Survey of crystals of two elements with respect to density and density of states near the Fermi level

This section reports calculated density and density of states near the Fermi level for 12 crystals of two elements. All values were obtained with PBE as implemented in CP2K.

| crystal | structure | density (g/cm³) | DOS within 0.2 eV of the Fermi level (states/eV per atom) |
|---|---|---|---|
| HfSn2 | P6_222 | 9.9 | 0.415 |
| Si3C2 | R3m | 3.1 | 0.235 |
| RuSi2 | fluorite | 5.7 | 0.769 |
| PdPt | R-3m | 16.2 | 1.958 |
| Ge3Sn | P3m1 | 5.2 | 0.087 |
| NbMo5 | Cmmm | 9.7 | 0.553 |
| SrGa4 | I4/mmm | 5.5 | 0.262 |
| TaC2 | P6/mmm | 12.5 | 0.452 |
| TiAl2 | Cmmm | 3.5 | 0.437 |
| BaCu | P6_3/mmc | 4.5 | 0.615 |
| SiC | NiAs type | 4.0 | 0.113 |
| AgW | CsCl type | 14.6 | 1.281 |

There is a general tendency for the density to be higher in crystals with a higher density of states near the Fermi level. Not every pair follows the trend, however. BaCu has a higher density of states near the Fermi level than HfSn2, with 0.615 states/eV per atom compared with 0.415 states/eV per atom, but its density of 4.5 g/cm³ is lower than the 9.9 g/cm³ of HfSn2.

The tendency likewise fails for RuSi2 relative to TaC2. With values of 0.769 states/eV per atom and 0.452 states/eV per atom, the density of states near the Fermi level of RuSi2 is higher, whereas its density (5.7 g/cm³) is lower than that of TaC2 (12.5 g/cm³). No crystal in the table exceeds the density of PdPt, which is 16.2 g/cm³, and none falls below that of Si3C2, which is 3.1 g/cm³. Calculations with PBE commonly produce slightly enlarged volumes and, as a consequence, slightly low densities.